# Computed work function and surface energy of films that contain tellurium

The following 8 films that contain tellurium were calculated with PBEsol in GPAW, and the table reports their work function and surface energy.

```json
[
  {"crystal": "TiZnTe4(100)", "crystal structure": "P2/m", "film": "5.9 Å", "work function (eV)": 5.192, "surface energy (J/m²)": 0.2},
  {"crystal": "ZrWTe8(100)", "crystal structure": "P422", "film": "13.0 Å", "work function (eV)": 4.781, "surface energy (J/m²)": 0.2},
  {"crystal": "In2BiTe3(10-10)", "crystal structure": "P-3m1", "film": "15.3 Å", "work function (eV)": 4.230, "surface energy (J/m²)": 0.3},
  {"crystal": "PdTe2(001)", "crystal structure": "Pa-3", "film": "9.8 Å", "work function (eV)": 4.558, "surface energy (J/m²)": 0.4},
  {"crystal": "RbHfAgTe3(010)", "crystal structure": "P2_1/m", "film": "6.3 Å", "work function (eV)": 4.300, "surface energy (J/m²)": 0.5},
  {"crystal": "PtTe2(11-20)", "crystal structure": "CdI2 type", "film": "4.1 Å", "work function (eV)": 4.235, "surface energy (J/m²)": 0.7},
  {"crystal": "Rh3Te2(100)", "crystal structure": "Cmcm", "film": "5.5 Å", "work function (eV)": 4.863, "surface energy (J/m²)": 1.0},
  {"crystal": "ReTeS(110)", "crystal structure": "F-43m", "film": "8.8 Å", "work function (eV)": 4.810, "surface energy (J/m²)": 1.3}
]
```

Of all entries, TiZnTe4(100) shows the largest work function (5.192 eV). At the other end stands In2BiTe3(10-10), with 4.230 eV. No clear relation between the surface energy and the work function is apparent in this table.